The table lists the minimum optical phonon frequency and mean nearest-neighbour distance of 20 crystals that contain carbon. All values were calculated with MACE-MPA-0 in MACE.

| crystal | min. optical phonon at Γ (cm⁻¹) | mean nearest-neighbour distance (Å) |
|---|---|---|
| Li4SiCO6 (C2) | -147 | 1.620 |
| Sn3CO8 (P3m1) | -185 | 1.688 |
| CaSbCN (R3m) | 88 | 1.748 |
| Zn6B2C3O3 (Pmm2) | -222 | 1.782 |
| ZrSiC2 (Pmm2) | 103 | 1.820 |
| Ge5C7 (P3m1) | 35 | 1.832 |
| Si4SnC5 (P3m1) | 92 | 1.916 |
| Ta2Si3C5 (P3m1) | 27 | 1.949 |
| Si3Sn2C5 (Cm) | 107 | 1.951 |
| Nb2Si3C5 (P3m1) | 37 | 1.957 |
| Ti3Al3C4 (P3m1) | -42 | 2.072 |
| Ti3Ta3C4 (P3m1) | -70 | 2.130 |
| Ga2CO (R-3m) | -228 | 2.157 |
| Pt3Ge3BC (Amm2) | -97 | 2.190 |
| TaAlC2 (P4/mmm) | 55 | 2.204 |
| HfNb5CN5 (P3m1) | -40 | 2.214 |
| Mg3CO (Cmme) | -69 | 2.222 |
| HfTiC2 (R-3m) | 179 | 2.237 |
| Zr3Ta5C8 (R-3m) | 62 | 2.256 |
| Ca3NbAs2C (P-6m2) | 41 | 2.629 |

HfTiC2 has the highest minimum optical phonon frequency in the table, at 179 cm⁻¹. Ga2CO has the lowest, at -228 cm⁻¹. The table shows no clear relation between the mean nearest-neighbour distance and the minimum optical phonon frequency. The crystals that contain oxygen number 5. They have a mean minimum optical phonon frequency of -170 cm⁻¹. For the rest it is 38 cm⁻¹. Mg3CO and HfTiC2 have nearly the same mean nearest-neighbour distance, 2.222 Å and 2.237 Å. Their minimum optical phonon frequency differs clearly, -69 cm⁻¹ against 179 cm⁻¹. In the table, negative phonon frequencies stand for imaginary ones. An imaginary frequency means the structure is not stable in this form.